Crystals of two elements, calculated density of states near the Fermi level and Fermi velocity

In the table, 17 crystals of two elements are given with their density of states near the Fermi level and Fermi velocity, which were obtained from LAK calculations in VASP.

| crystal | DOS within 0.2 eV of the Fermi level (states/eV per atom) | mean Fermi velocity (×10⁵ m/s) |
|---|---|---|
| Pt3Rh (Cu3Au type) | 1.8 | 3.362 |
| CeN (rock salt) | 1.2 | 2.110 |
| PtRu3 (Pmm2) | 1.1 | 3.812 |
| Mn3Si (Cu3Au type) | 1.0 | 3.402 |
| CsK (CsCl type) | 0.9 | 4.714 |
| BiSe (rock salt) | 0.8 | 9.262 |
| VMo (CsCl type) | 0.8 | 5.632 |
| Mn3Pt (Cu3Au type) | 0.7 | 3.349 |
| TiMo3 (Immm) | 0.6 | 4.663 |
| SbO2 (fluorite) | 0.5 | 3.761 |
| LuAu (CsCl type) | 0.5 | 7.967 |
| CaSi2 (P6/mmm) | 0.5 | 7.223 |
| TaAl (WC type) | 0.4 | 6.509 |
| BeAl (WC type) | 0.4 | 12.578 |
| ZnAl (R-3m) | 0.3 | 15.646 |
| MgAg (CsCl type) | 0.3 | 13.213 |
| CoB (NiAs type) | 0.2 | 4.678 |

A tendency can be seen for the density of states near the Fermi level to be lower in crystals whose Fermi velocity is higher. BiSe and CoB go against this. Although the Fermi velocity of BiSe (9.262 ×10⁵ m/s) is higher than that of CoB (4.678 ×10⁵ m/s), a higher density of states near the Fermi level is obtained for BiSe: 0.8 states/eV per atom against 0.2 states/eV per atom. Among the listed crystals, 3 contain platinum. Their mean density of states near the Fermi level is 1.2 states/eV per atom, against 0.6 states/eV per atom for the others.